The following table reports calculated values of the band gaps for 6 crystals of space group P-43m, obtained at the revPBE level in Quantum ESPRESSO 7.5. The structures had been optimised beforehand with PBEsol, a different method from that of the present calculations. The mean atomic mass given in the table is not a calculated result but follows directly from the chemical formula.

| crystal | band gap (eV) | mean atomic mass (u) |
|---|---|---|
| AlGa3P4 | 1.681 | 45.0 |
| Ga4AsN3 | 0.000 | 49.5 |
| Ga4As3N | 0.000 | 64.7 |
| Al3GaP4 | 1.694 | 34.3 |
| Hf3TiO8 | 3.488 | 59.3 |
| TiNb3O8 | 0.000 | 37.9 |

The mean atomic masses do not follow the band gaps in any recognisable way across these crystals.